The formation energy, mean nearest-neighbour distance and density below were calculated for 10 crystals of three elements with PET-OMat-S+D3(BJ), using UPET 0.3.1. Mean atomic masses come from the formulas, not from the calculations.

| crystal | structure | formation energy (eV/atom) | mean nearest-neighbour distance (Å) | density (g/cm³) | mean atomic mass (u) |
|---|---|---|---|---|---|
| BiSeCl | Pnma | -0.793 | 2.8331 | 6.52 | 107.80 |
| Hf2As2S | P-3m1 | -0.806 | 2.6193 | 8.59 | 107.78 |
| TaI2Cl2 | Immm | -1.213 | 2.5257 | 5.61 | 101.13 |
| Y4Sb2Se3 | P-43m | -0.926 | 2.8788 | 4.39 | 92.90 |
| Mo2TeSe3 | P3m1 | -0.565 | 2.5606 | 7.40 | 92.74 |
| AsSI | Pnma | -0.366 | 2.5039 | 4.85 | 77.96 |
| Lu2In3N5 | Immm | -0.773 | 2.3338 | 9.84 | 76.44 |
| B3Sb2As | Imm2 | 0.269 | 2.1324 | 5.94 | 58.48 |
| GaAl3As4 | Amm2 | -0.380 | 2.4545 | 4.10 | 56.29 |
| ZnSnN2 | F-43m | -0.002 | 2.0481 | 6.42 | 53.03 |

On the whole, the formation energy is lower where the mean atomic mass is higher. BiSeCl and TaI2Cl2 are an exception. With 107.80 u against 101.13 u, BiSeCl has the higher mean atomic mass, yet its formation energy of -0.793 eV/atom is higher than the -1.213 eV/atom of TaI2Cl2. The highest formation energy belongs to B3Sb2As at 0.269 eV/atom, the lowest formation energy to TaI2Cl2 at -1.213 eV/atom.